### Calculated mean nearest-neighbour distance and density for crystals of space group P-6m2 that contain phosphorus

The table below lists 9 crystals of space group P-6m2 that contain phosphorus with their mean nearest-neighbour distance and density, all calculated with PBE in CP2K.

| crystal | mean nearest-neighbour distance (Å) | density (g/cm³) |
|---|---|---|
| Cs4SnPBr3 | 3.4266 | 3.16 |
| SrPbP | 3.0790 | 5.93 |
| InSb2P3 | 2.7030 | 4.53 |
| La4P2O3 | 2.5874 | 5.49 |
| Y4P2O3 | 2.4295 | 4.67 |
| Ni2AsP | 2.3886 | 6.77 |
| TaWMo2P4 | 2.3818 | 7.72 |
| ScCo6AsP3 | 2.2964 | 7.15 |
| LiCo6P4 | 2.2628 | 6.50 |

The density ranges from 3.16 g/cm³ for Cs4SnPBr3 up to 7.72 g/cm³ for TaWMo2P4. There is a general tendency for the mean nearest-neighbour distance to be smaller in crystals whose density is higher. Not every pair follows this. Although SrPbP has a higher density than Y4P2O3 (5.93 g/cm³ against 4.67 g/cm³), its mean nearest-neighbour distance is larger (3.0790 Å against 2.4295 Å). We should keep in mind that these results do not show whether each crystal can be made. Some are known only from calculations.